# Calculated maximum gap near the Fermi level, outward shift of the neighbours and maximum shift of a host atom of point defects in crystals that contain germanium

Values: maximum gap near the Fermi level, outward shift of the neighbours and maximum shift of a host atom of 10 point defects in crystals that contain germanium, obtained from rVV10 calculations run in the unnamed plane-wave code.

```
crystal     crystal structure                                                                       defect  max. gap near the Fermi level (eV)  mean outward shift of neighbours (Å)  max. shift of a host atom (Å)
GeS2                     Ibam  S-on-Ge antisite, −2.4% biaxial strain in the (001) plane, cell of 36 atoms                               1.114                                   0.1                          0.134
GeSnSe2                Pmn2_1                                                 Sn vacancy, cell of 31 atoms                               0.305                                   0.0                          0.585
Ge4Se3S                    Pm                                   Ge vacancy (site 4 of 4), cell of 31 atoms                               0.942                                   0.0                          0.244
Ge2Sb2Te5               P-3m1                         Te vacancy (next to 3 Ge and 3 Sb), cell of 35 atoms                               0.290                                   0.0                          0.254
GeSnO2                 P4/nmm                                                 Ge vacancy, cell of 31 atoms                               0.998                                   0.2                          0.247
MgGe2Br6                P-3m1                                          Mg-on-Ge antisite, cell of 36 atoms                               2.348                                  -0.1                          0.133
GeSnSb4Te8               R-3m                                   Sb vacancy (site 2 of 2), cell of 41 atoms                               0.322                                   0.0                          0.276
Ge3SnSe3S                  Pm                          Ge vacancy (next to 1 S and 2 Se), cell of 31 atoms                               0.854                                   0.0                          0.187
Ge2As2Te5               P-3m1                                                 As vacancy, cell of 35 atoms                               0.363                                   0.0                          0.343
Sc2Ge2Te5               P-3m1                                                 Ge vacancy, cell of 35 atoms                               0.795                                   0.0                          0.305
```

The maximum shift of a host atom ranges from 0.133 Å for the Mg-on-Ge antisite in MgGe2Br6 to 0.585 Å for the Sn vacancy in GeSnSe2. Broadly, maximum gap near the Fermi level and maximum shift of a host atom run opposite, so a larger maximum gap near the Fermi level usually means a smaller maximum shift of a host atom. The As vacancy in Ge2As2Te5 goes against this: its maximum gap near the Fermi level is larger than that of the Te vacancy in Ge2Sb2Te5 (0.363 eV against 0.290 eV), yet its maximum shift of a host atom is larger (0.343 Å against 0.254 Å). The 3 crystals that contain sulfur have a mean maximum shift of a host atom of 0.188 Å, the others one of 0.306 Å.